Calculations with RPBE, carried out in SIESTA, provide the band gap and maximum zone-centre phonon frequency without LO shift of the 12 crystals of space group P-3m1 listed below.

```
crystal	band gap (eV)	max. phonon at Γ, no LO shift (cm⁻¹)
Lu2ScZn9	0.0	234.56
Lu2Mg9Sc	0.0	243.10
Mg2PbSe3	1.2	294.80
Mg2HgSe3	0.3	304.69
Mg2GeSe3	1.1	306.14
Mg2CdSe3	1.0	308.92
La2SO2	3.1	391.42
Si3Sn	0.0	463.54
HfMoN2	0.0	515.20
TiMoN2	0.0	575.16
GaInCu2O4	0.2	657.05
ScGaCu2O4	0.8	681.00
```

Within this set of crystals, the band gap shows no evident dependence on the maximum zone-centre phonon frequency without LO shift. Of the crystals in the table, ScGaCu2O4 has the highest maximum zone-centre phonon frequency without LO shift, at 681.00 cm⁻¹, and Lu2ScZn9 has the lowest, at 234.56 cm⁻¹. The band gaps here are from RPBE, which usually gives smaller values than measurement.